Calculations with vdW-DF-cx in SIESTA gave formation energy and minimum optical phonon frequency for 6 crystals that contain iridium. The table collects the results. The column of mean atomic mass needs no calculation. The formula fixes it.

```json
[
  {"crystal": "CuIr (P4/mmm)", "formation energy (eV/atom)": 0.28, "min. optical phonon at Γ (cm⁻¹)": 165, "mean atomic mass (u)": 127.88},
  {"crystal": "CuIr (WC type)", "formation energy (eV/atom)": 0.15, "min. optical phonon at Γ (cm⁻¹)": 99, "mean atomic mass (u)": 127.88},
  {"crystal": "InCuAgIr (Pmmm)", "formation energy (eV/atom)": 0.07, "min. optical phonon at Γ (cm⁻¹)": 108, "mean atomic mass (u)": 119.61},
  {"crystal": "IrO2 (rutile)", "formation energy (eV/atom)": -1.01, "min. optical phonon at Γ (cm⁻¹)": 156, "mean atomic mass (u)": 74.74},
  {"crystal": "KLuIrO4 (I4mm)", "formation energy (eV/atom)": -1.94, "min. optical phonon at Γ (cm⁻¹)": -69, "mean atomic mass (u)": 67.18},
  {"crystal": "TiIrO4 (Cmmm)", "formation energy (eV/atom)": -2.08, "min. optical phonon at Γ (cm⁻¹)": 12, "mean atomic mass (u)": 50.68}
]
```

At 165 cm⁻¹, CuIr (P4/mmm) has the highest minimum optical phonon frequency in the table. At the other end stands KLuIrO4, with −69 cm⁻¹. Crystals with a higher formation energy mostly have a higher minimum optical phonon frequency as well. The rule has exceptions. One exception is CuIr (WC type). Its formation energy of 0.15 eV/atom exceeds the −1.01 eV/atom of IrO2. Its minimum optical phonon frequency, 99 cm⁻¹, is nevertheless lower than the 156 cm⁻¹ of IrO2. In the table, 3 crystals contain oxygen. Their mean minimum optical phonon frequency is 33 cm⁻¹, against 124 cm⁻¹ for the rest. Negative entries in the table denote imaginary phonon frequencies. Such a frequency shows that the structure is unstable in the form given.